The elastic constant C11 and bulk modulus of 9 crystals that contain gallium were computed with VASP, using PBEsol, and are shown in the following table.

| crystal | structure | C11 (GPa) | bulk modulus (GPa) |
|---|---|---|---|
| GaIn3Sb4 | P-43m | 64 | 45 |
| GaCd2AgS4 | I-42m | 83 | 66 |
| Ga2SbP | P3m1 | 114 | 63 |
| LiGaCdPt | F-43m | 121 | 110 |
| Ga3AlAs4 | P-4m2 | 135 | 70 |
| AlGa4As4P | I-4m2 | 140 | 73 |
| AlGa3As2P2 | P-4m2 | 148 | 77 |
| TaGaCu2 | Heusler | 188 | 176 |
| AlGa3Ag4O8 | R-3m | 257 | 160 |

If one sorts the crystals by elastic constant C11, the bulk modulus mostly increases along with it: a higher elastic constant C11 tends to come with a higher bulk modulus. The tendency does not hold for AlGa4As4P and LiGaCdPt. With 140 GPa against 121 GPa, AlGa4As4P has the higher elastic constant C11, but with 73 GPa against 110 GPa, its bulk modulus is lower.

The 4 crystals that contain aluminium have a mean elastic constant C11 of 170 GPa. For the others, the mean is 114 GPa. No crystal in the table exceeds the elastic constant C11 of AlGa3Ag4O8, which is 257 GPa, and none falls below that of GaIn3Sb4, which is 64 GPa.